**Crystals that contain tantalum: maximum zone-centre phonon frequency without LO shift, formation energy and shear modulus**

We ran SevenNet-l3i5 calculations in SevenNet 0.13.0 for 15 crystals that contain tantalum. The table shows the resulting maximum zone-centre phonon frequency without LO shift, formation energy and shear modulus. The mean atomic mass follows directly from each formula.

\begin{tabular}{lrrrr}
\hline
crystal & max. phonon at Γ, no LO shift (cm⁻¹) & mean atomic mass (u) & formation energy (eV/atom) & shear modulus (GPa) \\
\hline
NaTaAs2 (R-3m) & 213.05 & 88 & -0.4515 & 16 \\
LaTi2TaO8 (I-4m2) & 844.67 & 45 & -2.9603 & 28 \\
LaTaTe2O2 (R-3m) & 634.08 & 101 & -1.4882 & 29 \\
TaCoSi (half-Heusler) & 311.59 & 89 & -0.4712 & 32 \\
TaNbMo2 (P2/m) & 222.49 & 116 & -0.1193 & 45 \\
Ti2TaMoSi4 (Pmm2) & 401.28 & 61 & -0.4697 & 54 \\
TaNbAg2O6 (R-3) & 867.13 & 59 & -1.8712 & 60 \\
TaNb3Ge4Sb2As2 (I4mm) & 299.05 & 95 & -0.3462 & 63 \\
TaMoAsC (P3m1) & 610.12 & 91 & -0.1805 & 76 \\
KLiTa2O6 (Cmmm) & 875.71 & 50 & -2.6147 & 98 \\
Ta2MoN3 (P-6m2) & 630.64 & 83 & -0.8457 & 126 \\
TaCrN2 (P-3m1) & 466.47 & 65 & -0.5708 & 134 \\
Ta2Mo3C5 (P-6m2) & 692.21 & 71 & -0.1508 & 157 \\
TaNbC2 (P4/mmm) & 528.23 & 74 & -0.5802 & 162 \\
Ta2NbN3 (R32) & 567.83 & 83 & -1.1642 & 193 \\
\hline
\end{tabular}

The highest shear modulus in the table belongs to Ta2NbN3, at 193 GPa. The lowest belongs to NaTaAs2, at 16 GPa. The maximum zone-centre phonon frequency without LO shift does not follow the shear modulus in any obvious way. The 3 crystals that contain nitrogen have a mean shear modulus of 151 GPa. The others average 68 GPa.